## Computed formation energy and bulk modulus: crystals that contain lithium

Below are formation energy and bulk modulus of 6 crystals that contain lithium. All values were calculated with vdW-DF-C09 in SIESTA 5.4.2.

| crystal | formation energy (eV/atom) | bulk modulus (GPa) |
|---|---|---|
| Li2SbPO6 (R-3) | −1.8656 | 165.62 |
| Li2VSbO6 (R-3) | −2.0894 | 153.98 |
| LiMg2Ag (Heusler) | −0.1994 | 49.37 |
| Li2ZnSnS4 (I-42m) | −1.0236 | 47.17 |
| LiMg2Ga (Heusler) | −0.1916 | 41.03 |
| Li2SiTe3 (Imm2) | −0.4718 | 28.58 |

A lower formation energy is mostly found in crystals whose bulk modulus is higher. Li2SbPO6 does not fit this trend. Its bulk modulus is higher than that of Li2VSbO6 (165.62 GPa against 153.98 GPa), yet its formation energy is higher (−1.8656 eV/atom against −2.0894 eV/atom). The bulk modulus is highest for Li2SbPO6, at 165.62 GPa, and lowest for Li2SiTe3, at 28.58 GPa.